## Formation energy and Poisson's ratio of crystals that contain germanium

This page lists the formation energy and Poisson's ratio of 10 crystals that contain germanium. I calculated all values with r2SCAN in the unnamed code.

| crystal | formation energy (eV/atom) | Poisson's ratio |
|---|---|---|
| WMoSiGe3 (Cm) | −0.067 | 0.166 |
| SiGe7 (Pmn2_1) | 0.025 | 0.194 |
| Si5Ge6Sn (C2) | 0.038 | 0.203 |
| Si6Ge2Sn3C (P3) | 0.207 | 0.221 |
| Sc2Al4FeGe2 (I4/mmm) | −0.533 | 0.249 |
| Ge3N4 (I-43d) | −0.106 | 0.270 |
| Hf2GeSnO8 (Immm) | −2.755 | 0.291 |
| ZnCu2GeSe4 (I-42m) | −0.433 | 0.307 |
| MgZnGe4O10 (Amm2) | −1.872 | 0.325 |
| ThPd2Ge2 (I4/mmm) | −0.845 | 0.343 |

As a rule, the higher the formation energy, the lower the Poisson's ratio, although the trend is not strict. Si6Ge2Sn3C does not fit the trend. Compared with WMoSiGe3, its formation energy is higher (0.207 eV/atom against −0.067 eV/atom), while its Poisson's ratio is higher (0.221 against 0.166). Poisson's ratio ranges from 0.166 for WMoSiGe3 up to 0.343 for ThPd2Ge2.